Comparing maximum shift of a host atom and outward shift of the neighbours across germanium vacancies

For 9 germanium vacancies, we compute the maximum shift of a host atom and outward shift of the neighbours with PBEsol, using GPAW, and collect the results in the table below.

| crystal | crystal structure | defect | max. shift of a host atom (Å) | mean outward shift of neighbours (Å) |
|---|---|---|---|---|
| GeSnO4 | Cmmm | Ge vacancy, cell of 23 atoms | 0.231 | 0.14 |
| SiGe | zinc blende | Ge vacancy, cell of 31 atoms | 0.280 | −0.28 |
| Ge2SeS | – | Ge vacancy (next to 2 S and 1 Se), sheet, cell of 31 atoms | 0.298 | 0.25 |
| Si7Ge5 | Cm | Ge vacancy (site 4 of 5), cell of 23 atoms | 0.397 | −0.17 |
| SiGe2 | P3m1 | Ge vacancy (site 7 of 8), cell of 47 atoms | 0.409 | −0.35 |
| Si3Ge5 | Pmm2 | Ge vacancy (next to 1 Ge and 3 Si), cell of 31 atoms | 0.425 | −0.29 |
| Ge3Sn | P3m1 | Ge vacancy (site 3 of 6), cell of 31 atoms | 0.496 | −0.48 |
| SiGe3 | Imm2 | Ge vacancy (next to 4 Ge), cell of 31 atoms | 0.584 | −0.31 |
| Ge3Pb | P-4m2 | Ge vacancy (next to 2 Ge and 2 Pb), cell of 31 atoms | 0.633 | −0.43 |

Crystals with a larger outward shift of the neighbours tend to have a smaller maximum shift of a host atom. Compared with the Ge vacancy in GeSnO4, the Ge vacancy in Ge2SeS goes against the trend. It has a larger outward shift of the neighbours, 0.25 Å instead of 0.14 Å, and still its maximum shift of a host atom of 0.298 Å is larger than the 0.231 Å of the Ge vacancy in GeSnO4. The maximum shift of a host atom ranges from 0.231 Å for the Ge vacancy in GeSnO4 up to 0.633 Å for the Ge vacancy in Ge3Pb.